For 11 crystals that contain germanium, we calculate the longitudinal speed of sound and shear modulus with PET-OMat-S, running the calculations in UPET, and collect the results in the table below. The mean atomic mass does not come from the calculations. It follows directly from the chemical formula. Such calculations cannot tell whether all of these crystals can be made. A few of them exist only on paper.

| crystal | structure | longitudinal speed of sound (km/s) | shear modulus (GPa) | mean atomic mass (u) |
|---|---|---|---|---|
| Ca2ZnGe3H2 | Pm | 4.4 | 26 | 45.7 |
| CuAgHgGeTe4 | Ama2 | 2.9 | 10 | 119.4 |
| HfTi5Ge4 | P4/m | 5.8 | 85 | 70.8 |
| TiWSi2Ge2 | Amm2 | 5.9 | 102 | 72.2 |
| AlNi4Ge3 | Im-3m | 4.5 | 19 | 60.0 |
| La2Ni4Si3Ge | Amm2 | 5.2 | 52 | 66.9 |
| SiGeSn4N8 | Pm | 5.8 | 39 | 49.1 |
| Co3PdSi3Ge | R3 | 6.1 | 72 | 55.0 |
| Si4GePb2C5 | Cm | 6.2 | 88 | 55.0 |
| Ta4Si3Ge | Pmmm | 4.9 | 77 | 110.1 |
| GdYGe2 | Amm2 | 4.3 | 47 | 97.9 |

The highest shear modulus belongs to TiWSi2Ge2 (102 GPa) and the lowest to CuAgHgGeTe4 (10 GPa). Crystals with a higher longitudinal speed of sound mostly have a higher shear modulus as well. With a longitudinal speed of sound of 5.8 km/s, SiGeSn4N8 outranks Ta4Si3Ge at 4.9 km/s. Its shear modulus, however, comes out lower: 39 GPa for SiGeSn4N8 against 77 GPa for Ta4Si3Ge. Among the crystals, 6 contain silicon. Their mean shear modulus is 72 GPa, against 37 GPa for all the others. Compare TiWSi2Ge2 and SiGeSn4N8: almost equal in longitudinal speed of sound (5.9 km/s and 5.8 km/s), they part ways in shear modulus (102 GPa and 39 GPa).